Results for sheets that contain oxygen: electron affinity, band gap and ionisation energy

Runs in VASP 6.6.1 with HSE03 gave the electron affinity, band gap and ionisation energy of the 7 sheets that contain oxygen listed in the table. The calculations started from structures already relaxed with PBEsol.

```
crystal     electron affinity (eV)  band gap (eV)  ionisation energy (eV)
Sn3Se2S2O2                     4.4            2.3                     6.7
Sn3Se3S2O                      4.8            1.8                     6.6
PbO                            1.8            3.3                     5.1
Sn3S2O4                        4.4            3.8                     8.2
MgO                            1.8            4.0                     5.8
WO2                            5.0            1.9                     6.9
GeO                            3.1            3.0                     6.1
```

Mean electron affinity: 4.5 eV for the 3 crystals that contain sulfur, 2.9 eV for the others. The table showed a tendency for the electron affinity to be larger in crystals whose ionisation energy was higher. Sn3S2O4 and Sn3Se3S2O were one exception. Although Sn3S2O4 had the higher ionisation energy (8.2 eV, against 6.6 eV for Sn3Se3S2O), its electron affinity of 4.4 eV was smaller than the 4.8 eV of Sn3Se3S2O.